This section reports calculated values of the outward shift of the neighbours and maximum shift of a host atom for 20 point defects in crystals that contain selenium. All calculations were carried out in UPET 0.3.1 at the PET-MAD-S 1.6+D3(BJ) level.

| crystal | crystal structure | defect | mean outward shift of neighbours (Å) | max. shift of a host atom (Å) |
|---|---|---|---|---|
| Bi2Sb2Te3Se3 | R3m | Te-on-Bi antisite (next to 3 Se and 3 Te), cell of 30 atoms | -0.04 | 0.09 |
| WMoSe2S2 | P3m1 | Se-on-W antisite, cell of 24 atoms | 0.12 | 0.19 |
| SiSe2 | Ibam | Se-on-Si antisite, cell of 36 atoms | 0.14 | 0.64 |
| Sb2Te2Se | Cm | Se vacancy (site 2 of 3), cell of 29 atoms | 0.00 | 0.15 |
| Mo4TeSe4S3 | Cm | Te-on-Se antisite (site 4 of 4), cell of 24 atoms | 0.06 | 0.09 |
| GaCuSe2 | I-42d | Ga-on-Cu antisite, cell of 32 atoms | 0.06 | 0.13 |
| Al2SeS | P-6m2 | Se-on-S antisite, cell of 32 atoms | 0.04 | 0.04 |
| CsRbTeSe4 | Cm | Te-on-Se antisite (site 1 of 2), cell of 28 atoms | 0.06 | 0.13 |
| W2Se3S | P-6m2 | Se-on-S antisite, cell of 36 atoms | 0.05 | 0.05 |
| Ga4Se3S | P3m1 | Se vacancy (site 3 of 3), cell of 31 atoms | -0.28 | 0.29 |
| TiSn2Se3S3 | P3m1 | Se vacancy (site 1 of 3), cell of 35 atoms | 0.00 | 0.63 |
| SnSeS | P3m1 | S vacancy (site 4 of 4), cell of 35 atoms | 0.09 | 0.63 |
| Ga8Te2Se5S | Pm | Se vacancy (site 2 of 5), cell of 31 atoms | -0.14 | 0.43 |
| ZnCd3Se4 | P3m1 | Cd-on-Se antisite (site 4 of 4), cell of 32 atoms | 0.14 | 0.48 |
| Mo4Te2Se3S3 | Pm | Te vacancy (site 2 of 2), cell of 23 atoms | 0.01 | 0.09 |
| NaCuSe | Cmme | Na vacancy, +0.8% biaxial strain in the (110) plane, cell of 23 atoms | -0.03 | 0.12 |
| TiSn2Se6 | P-3m1 | Sn-on-Ti antisite, cell of 36 atoms | 0.10 | 0.10 |
| Sc2Sb4Te3Se6 | Cm | Se vacancy (site 5 of 6), cell of 29 atoms | -0.16 | 1.31 |
| W4SeS7 | – | S vacancy (site 2 of 3), sheet, cell of 35 atoms | 0.02 | 0.09 |
| WMo3Se4S4 | P3m1 | Se vacancy (site 3 of 4), cell of 35 atoms | 0.04 | 0.04 |

The 3 crystals that contain gallium have a mean outward shift of the neighbours of -0.12 Å, compared with 0.04 Å for the remaining ones. For the crystals considered here, the outward shift of the neighbours and the maximum shift of a host atom vary largely independently of each other.